# Computed density, formation energy and lattice parameter a for crystals of space group Pm-3m that contain selenium

The table gives the density, formation energy and lattice parameter a calculated for 6 crystals of space group Pm-3m that contain selenium. The calculations were performed with MACE at the MACE-MPA-0+D3(BJ) level.

| crystal | density (g/cm³) | formation energy (eV/atom) | a (Å) |
|---|---|---|---|
| K8SeS3 | 2.00 | -1.1673 | 7.397 |
| K8SeO3 | 2.39 | -1.1258 | 6.732 |
| Ba4TeSe3 | 5.04 | -1.9893 | 6.703 |
| Ba4Te3Se | 5.11 | -1.8341 | 6.899 |
| CaSn3Se3S | 5.33 | -0.9146 | 5.917 |
| CaSn3Se4 | 5.59 | -0.9036 | 5.958 |

In most cases, the lattice parameter a is smaller where the density is higher. Contrary to this tendency, Ba4Te3Se has a higher density than K8SeO3 (5.11 g/cm³ against 2.39 g/cm³), while its lattice parameter a is larger (6.899 Å against 6.732 Å). The largest lattice parameter a in the table is found for K8SeS3 (7.397 Å), and the smallest for CaSn3Se3S (5.917 Å).